### Crystals of three elements: density, elastic constant C44 and formation energy

The table lists the density, elastic constant C44 and formation energy of 10 crystals of three elements. All values were calculated with PET-OMat-S in UPET.

| crystal | structure | density (g/cm³) | C44 (GPa) | formation energy (eV/atom) |
|---|---|---|---|---|
| TaCrC2 | P4/mmm | 10.38 | 122 | -0.183 |
| Nb4C3N | Pm-3m | 7.72 | 112 | -0.630 |
| Fe2Co3Cu3 | P-4m2 | 8.72 | 110 | 0.095 |
| Mn3GaN | Pm-3m | 7.65 | 62 | -0.341 |
| AlNiCu3 | R3m | 7.52 | 51 | -0.013 |
| TiNbN2 | P3m1 | 5.46 | 42 | -1.084 |
| Ge5Sn2C | R3m | 5.44 | 34 | 0.306 |
| Co2IN | P3m1 | 7.05 | 24 | 0.351 |
| La2ZnAu | P4/mmm | 8.36 | 22 | -0.563 |
| SrLi2Ga | R-3m | 2.88 | 10 | -0.194 |

In most cases a higher elastic constant C44 goes with a higher density. This is a tendency, not a law. Compare AlNiCu3 and La2ZnAu. The elastic constant C44 of AlNiCu3 is higher: 51 GPa against 22 GPa. But its density is lower: 7.52 g/cm³ against 8.36 g/cm³. Crystals that contain carbon: 3 entries, mean elastic constant C44 89 GPa. All others: mean elastic constant C44 46 GPa.